## Crystals of two elements: formation energy, density of states near the Fermi level, volume per atom and density

These 10 crystals of two elements are listed with their formation energy, density of states near the Fermi level, volume per atom and density, which we calculated with PBE+D3(BJ) in the unnamed code.

```
crystal    structure  formation energy (eV/atom)  DOS within 0.2 eV of the Fermi level (states/eV per atom)  volume per atom (Å³)  density (g/cm³)
GaS      zinc blende                     -0.2695                                                       0.78                  24.7            3.416
TaS2          rutile                     -1.0123                                                       0.49                  19.8            6.859
RuSe2       P6_3/mmc                     -0.1193                                                       0.97                  19.6            7.311
TaS2        fluorite                     -0.6462                                                       1.34                  17.8            7.637
BP              Fmm2                      0.0219                                                       0.03                  15.9            2.181
IrRu3     Cu3Au type                      0.0223                                                       0.93                  13.6           15.071
RhRu3     Cu3Au type                      0.0780                                                       0.97                  13.5           12.473
TaO2        P6_3/mmc                     -2.2839                                                       0.90                  12.5            9.452
MoN      zinc blende                     -0.0830                                                       1.02                  12.3            7.428
BP           WC type                      0.7877                                                       0.29                  10.0            3.458
```

On the whole, the crystals with a higher density of states near the Fermi level are also the ones with a higher density. Compare TaS2 (fluorite) and IrRu3. The density of states near the Fermi level of TaS2 (fluorite) is higher (1.34 states/eV per atom against 0.93 states/eV per atom), but its density is lower (7.637 g/cm³ against 15.071 g/cm³). Compare RuSe2 with TaO2 as well. The density of states near the Fermi level is higher for RuSe2, 0.97 states/eV per atom against 0.90 states/eV per atom, yet the density of RuSe2 is lower: 7.311 g/cm³ against 9.452 g/cm³ for TaO2. TaS2 (fluorite) has the highest density of states near the Fermi level in the table, 1.34 states/eV per atom, while BP (Fmm2) has the lowest, 0.03 states/eV per atom.